Formation energy, mean nearest-neighbour distance and Poisson's ratio of selected crystals of space group I-4m2 that contain arsenic

Using VASP 6.6.1 at the PBEsol level, the formation energy, mean nearest-neighbour distance and Poisson's ratio were obtained for 13 crystals of space group I-4m2 that contain arsenic. They are listed below.

```
crystal,formation energy (eV/atom),mean nearest-neighbour distance (Å),Poisson's ratio
Al2GaBiAs2,-0.164,2.523,0.270
Ga2InBi2As,0.009,2.659,0.318
Al2InAsN2,-0.417,2.076,0.323
In5As2P3,-0.195,2.571,0.293
In3SbAs2,-0.131,2.681,0.301
Al4GaSb2As3,-0.278,2.525,0.269
Al5SbAs4,-0.349,2.489,0.271
Ga5SbAs2P2,-0.272,2.428,0.247
Al2GaAsN2,-0.564,2.030,0.314
In5SbAs4,-0.157,2.663,0.298
Sc2AsPO8,-2.672,1.713,0.296
Al2InAsP2,-0.397,2.422,0.280
Y2VAsO8,-2.803,1.806,0.327
```

No clear link between the formation energy and the Poisson's ratio can be seen here. Splitting the table, the 5 crystals that contain antimony average 0.277 in Poisson's ratio, while the others average 0.303. Bear in mind that some of these crystals exist only on paper, and calculations like these cannot tell whether all of them can be made.